Computed mean nearest-neighbour distance and surface energy of films that contain silver

Below are mean nearest-neighbour distance and surface energy of 11 films that contain silver, calculated with SevenNet-l3i5 using SevenNet.

```
crystal          crystal structure    film  mean nearest-neighbour distance (Å)  surface energy (J/m²)
Ag2O3(010)                    Fdd2   6.5 Å                               2.0204                  0.829
Ag2Te(010)                  P2_1/c   6.8 Å                               2.7529                  0.120
Hf2Ag(001)                  I4/mmm  11.8 Å                               2.9590                  2.147
Ag2Au7(0001)                 P-31m  14.2 Å                               2.9168                  0.560
AgW2(11-20)              CdI2 type  11.6 Å                               2.7140                  2.844
Al3Co2Ag2(010)                  Cm   4.3 Å                               2.4180                  1.572
Ag2O(111)                    Pn-3m  11.1 Å                               2.0780                  0.428
CuAgO2(010)                   C2/m   8.5 Å                               1.9412                  1.154
MgAg2GeTe4(100)              I-42m  15.8 Å                               2.6997                  0.286
BaAgP(11-20)              P6_3/mmc  11.1 Å                               2.7780                  0.604
CuAgS(010)                    Cmcm  10.1 Å                               2.2931                  0.292
```

The highest surface energy in the table belongs to AgW2(11-20), at 2.844 J/m², and the lowest to Ag2Te(010), at 0.120 J/m². No clear trend links surface energy to mean nearest-neighbour distance in this set.